Calculated lattice parameter b, mean nearest-neighbour distance and density of crystals of space group Pbca

Calculations with r2SCAN in VASP gave the lattice parameter b, mean nearest-neighbour distance and density of 6 crystals of space group Pbca, which the table reports.

| crystal | b (Å) | mean nearest-neighbour distance (Å) | density (g/cm³) |
|---|---|---|---|
| ZrO2 | 9.99 | 2.0588 | 5.10 |
| WO2 | 9.92 | 2.0004 | 10.75 |
| SnO2 | 9.65 | 2.0478 | 6.57 |
| TiO2 | 9.19 | 1.8889 | 4.11 |
| GeO2 | 8.80 | 1.8738 | 5.97 |
| CdSb | 8.33 | 2.8283 | 6.61 |

The lattice parameter b and the mean nearest-neighbour distance appear unrelated in these data.